The following values of the volume per atom, effective electron mass and band gap refer to 12 crystals that contain sulfur and were obtained from r2SCAN calculations performed with VASP. Unlike the other columns, the mean atomic mass is obtained from the formula alone and not from the calculations.

```
crystal,structure,mean atomic mass (u),volume per atom (Å³),electron mass (mₑ),band gap (eV)
KNaH2SeS,Pm,29.2,22.404,0.4,3.214
Be8S7O,Imm2,19.5,13.963,0.6,3.210
MgAl4CdS8,F-43m,35.8,19.142,0.4,2.981
GeSnS4,P222_1,53.3,26.348,0.5,2.650
Mg5TeSe3S,Imm2,51.8,26.766,0.3,2.394
YCuS2,R-3m,54.1,25.409,0.7,2.124
Ca2SO,Pmma,32.1,18.445,0.6,1.439
VCu3SeS3,R3m,52.1,19.979,1.8,1.121
In2SeS2,Imm2,74.5,27.758,0.2,0.662
Pb2SeS,P-4m2,131.4,37.959,0.4,0.602
SnPb4Te3S2,R-3m,139.4,30.892,0.2,0.577
ScGa2InS6,P-3m1,49.2,20.930,0.1,0.421
```

The volume per atom and the mean atomic mass tend to increase together: where the volume per atom is larger, the mean atomic mass is mostly higher too. One departure from this pattern concerns KNaH2SeS and MgAl4CdS8. The volume per atom of KNaH2SeS is larger (22.404 Å³ against 19.142 Å³), while its mean atomic mass is lower (29.2 u against 35.8 u). A further exception is Mg5TeSe3S, whose volume per atom is larger than that of YCuS2 (26.766 Å³ against 25.409 Å³), yet whose mean atomic mass, at 51.8 u, is lower than the 54.1 u found for YCuS2. With 37.959 Å³, Pb2SeS shows the largest volume per atom of the set, while Be8S7O, with 13.963 Å³, shows the smallest.